### The band gap and effective electron mass of crystals of space group Cm

The following table gives the band gap and effective electron mass of 6 crystals of space group Cm, as calculated in GPAW with MS2. All structures had already been relaxed with PBE. The calculations here used those structures. The mean atomic mass comes straight from the formula. It is not an output of the calculations. Some of these crystals exist only on paper. Calculations like these do not settle whether they can be made.

| crystal | mean atomic mass (u) | band gap (eV) | electron mass (mₑ) |
|---|---|---|---|
| Ga4In4As3P5 | 69.86 | 0.703 | 0.06 |
| AlIn2As2P | 72.91 | 0.895 | 0.07 |
| Na2BiSbTeS3 | 75.06 | 1.004 | 0.24 |
| Na2Sb2TeS3 | 64.16 | 1.030 | 0.24 |
| AlGa6As5P2 | 62.99 | 1.218 | 0.08 |
| ScAl2GaN4 | 28.08 | 3.078 | 0.27 |

For ScAl2GaN4 the effective electron mass is 0.27 mₑ. No crystal in the table goes above that. For Ga4In4As3P5 it is 0.06 mₑ, and none goes below. Now compare effective electron mass and band gap. Crystals with a larger effective electron mass mostly have a larger band gap as well. This is a tendency, not a strict rule. The trend does not hold for every pair. Compare Na2BiSbTeS3 with AlGa6As5P2. The effective electron mass of Na2BiSbTeS3 is 0.24 mₑ, that of AlGa6As5P2 is 0.08 mₑ. But the band gap of Na2BiSbTeS3 is smaller, at 1.004 eV against 1.218 eV. Split the table in two. The 3 crystals that contain phosphorus have a mean effective electron mass of 0.07 mₑ. The others have a mean of 0.25 mₑ.